# Table of Young's modulus, effective hole mass and band gap for crystals of four elements

The table lists 12 crystals of four elements with their Young's modulus, effective hole mass and band gap. Every value comes from my r2SCAN calculations in VASP 6.6.1.

```
crystal	Young's modulus (GPa)	hole mass (mₑ)	band gap (eV)
KMgBiH6 (P3m1)	16.4	1.107	2.8
Mg2AlCuTe4 (I-42m)	48.0	0.562	1.9
KMgScN2 (P-4m2)	61.2	1.696	1.9
MgGeAsP (I2_12_12_1)	83.8	0.248	1.6
Al3GaSb3As (Pm)	87.2	0.212	0.9
Sr6BiSbN2 (Fm-3m)	95.9	0.238	0.6
BiCN2F (Cmcm)	104.8	0.585	1.8
LaAlPbO4 (I4mm)	150.0	0.644	2.8
ScAlGa2O6 (R3)	268.5	2.056	4.4
Mg2TaSb3O12 (Cmm2)	268.8	1.594	2.6
Y2ScInN4 (P2/m)	279.4	0.452	1.2
Sr2HfGeO6 (Fm-3m)	289.6	1.159	5.3
```

In this table, Young's modulus does not follow band gap in any consistent direction. The spread in Young's modulus is set by Sr2HfGeO6, at 289.6 GPa, and KMgBiH6, at 16.4 GPa.

Calculations of this kind do not tell us whether all of these crystals can actually be made, and some of them exist only on paper.